### Crystals of space group R-3m that contain nitrogen and their mean nearest-neighbour distance, formation energy and Fermi velocity

This table covers 10 crystals of space group R-3m that contain nitrogen. For each crystal it gives the mean nearest-neighbour distance, formation energy and Fermi velocity. The values come from calculations with PBE in VASP.

\begin{tabular}{lrrr}
\hline
crystal & mean nearest-neighbour distance (Å) & formation energy (eV/atom) & mean Fermi velocity (×10⁵ m/s) \\
\hline
Mn2BrN & 2.253 & -0.06 & 2.5 \\
VCoN2 & 2.036 & -0.28 & 2.7 \\
CrMoN2 & 2.096 & -0.28 & 3.9 \\
ZrCuN2 & 2.227 & -0.47 & 2.8 \\
V2PN & 2.142 & -0.83 & 2.6 \\
Ti2N & 2.079 & -1.26 & 2.9 \\
Ti2CN & 2.143 & -1.35 & 5.9 \\
Zr2CN & 2.324 & -1.39 & 8.0 \\
HfNbN2 & 2.229 & -1.41 & 8.2 \\
Hf2NO & 2.248 & -1.96 & 6.6 \\
\hline
\end{tabular}

No crystal in the table has a formation energy above that of Mn2BrN, which is -0.06 eV/atom. No crystal has one below that of Hf2NO, which is -1.96 eV/atom. Crystals with a higher formation energy mostly have a lower Fermi velocity. Compare CrMoN2 with V2PN. CrMoN2 has a formation energy of -0.28 eV/atom, V2PN one of -0.83 eV/atom. Still, CrMoN2 has a higher Fermi velocity, with 3.9 ×10⁵ m/s against 2.6 ×10⁵ m/s.